Computed minimum direct gaps for crystals of space group C2/m that contain oxygen

What follows are the calculated minimum direct gaps of 13 crystals of space group C2/m that contain oxygen. The method was r2SCAN, and the program was the unnamed code. These calculations start from structures relaxed with PBEsol. Unlike the other columns, the mean atomic mass is not a calculated value. It is read off the formula.

```
crystal    minimum direct gap (eV)  mean atomic mass (u)
SnCO4                          2.0                 32.45
TaNbO5                         2.3                 50.55
MgZnO2                         3.1                 30.42
GaBiO3                         2.4                 65.34
SnSiO4                         3.4                 35.13
LuAl2GaO6                      4.0                 39.47
SiGe3O8                        3.0                 31.16
Ga2O3                          3.0                 37.49
YGaO3                          3.6                 41.33
HfSiO4                         5.4                 45.10
ZrHfO4                         5.0                 55.62
LuGaO3                         3.4                 58.54
Sc2Si2O7                       5.2                 23.46
```

- HfSiO4 has the largest minimum direct gap in the table. The smallest belongs to SnCO4.
- Knowing the mean atomic mass of a crystal here says little about its minimum direct gap.
- On average, the minimum direct gap is 4.2 eV for the 4 crystals that contain silicon. For the rest, it is 3.2 eV.